Calculated minimum direct gaps of crystals of space group P3m1

We calculate the minimum direct gaps of 12 crystals of space group P3m1 with LDA in VASP, and the following table reports the results. All structures enter these calculations after a prior relaxation with PBEsol. We derive the mean atomic mass from the formula alone, not from the calculations.

| crystal | mean atomic mass (u) | minimum direct gap (eV) |
|---|---|---|
| AlBN2 | 16.5 | 5.14 |
| MgSiN2 | 20.1 | 1.62 |
| AlBP2 | 24.9 | 1.26 |
| ScAlN2 | 25.0 | 3.20 |
| Al2GaN3 | 27.6 | 3.15 |
| CaZnO2 | 34.4 | 1.40 |
| Si5Ge | 35.5 | 1.31 |
| Al3As2P | 43.6 | 2.03 |
| AlBAs2 | 46.9 | 0.38 |
| SiGe | 50.4 | 0.64 |
| BaTlSiH | 92.7 | 0.20 |
| Cu5AuI6 | 106.3 | 0.71 |

As a rule, though not without exception, the crystals with the higher mean atomic mass show the smaller minimum direct gap. One exception concerns Al3As2P and AlBP2: Al3As2P has the higher mean atomic mass, 43.6 u compared with 24.9 u, but its minimum direct gap, 2.03 eV, is larger than the 1.26 eV of AlBP2. For the minimum direct gap, AlBN2 marks the upper end of the table at 5.14 eV, and BaTlSiH marks the lower end at 0.20 eV.